**Table of density and volume per atom for crystals of three elements**

This page collects 15 crystals of three elements together with their density and volume per atom, which we calculated with PBEsol using ABINIT. While the other values are calculated, the mean atomic mass is read off from the composition given by the formula.

| crystal | structure | density (g/cm³) | volume per atom (Å³) | mean atomic mass (u) |
|---|---|---|---|---|
| Li2MgIn | Heusler | 3.5 | 18.3 | 38.3 |
| Si3Ge2C | P3m1 | 3.9 | 17.3 | 40.3 |
| MgSc2Se4 | spinel | 4.2 | 24.4 | 61.4 |
| Sc2ZnSe4 | spinel | 4.8 | 23.1 | 67.3 |
| RbInTe2 | I4/mcm | 5.4 | 35.3 | 113.9 |
| SrZrO3 | P4/mbm | 5.5 | 13.7 | 45.4 |
| ZnCd5Te6 | P31m | 5.8 | 33.1 | 116.1 |
| NaTaO3 | Fd-3m | 6.0 | 14.0 | 50.4 |
| Li3TaO4 | I-43m | 6.0 | 9.2 | 33.2 |
| Ti2InGe | P6_3/mmc | 6.2 | 18.9 | 70.8 |
| AlAgO2 | P6_3/mmc | 6.3 | 10.9 | 41.7 |
| Ga3AlN4 | Pm-3m | 6.6 | 9.1 | 36.5 |
| TiNbN2 | P-3m1 | 7.1 | 9.9 | 42.2 |
| InAgO2 | R-3m | 7.2 | 14.7 | 63.7 |
| TaSiC2 | P-4m2 | 8.0 | 12.1 | 58.3 |

RbInTe2 shows the largest volume per atom in this set, 35.3 Å³, and Ga3AlN4 the smallest, 9.1 Å³. Crystals with a larger volume per atom mostly have a higher mean atomic mass as well, although the trend is not strict. The tendency does not hold for Li2MgIn and TaSiC2. Although the volume per atom of Li2MgIn is larger (18.3 Å³ against 12.1 Å³), its mean atomic mass is lower than that of TaSiC2 (38.3 u against 58.3 u). A further exception is found in Si3Ge2C and SrZrO3, where Si3Ge2C has the larger volume per atom of the two (17.3 Å³ versus 13.7 Å³) while its mean atomic mass (40.3 u) is lower than that of SrZrO3 (45.4 u). Averaged over the 5 crystals that contain oxygen, the volume per atom is 12.5 Å³, compared with 20.1 Å³ for the rest.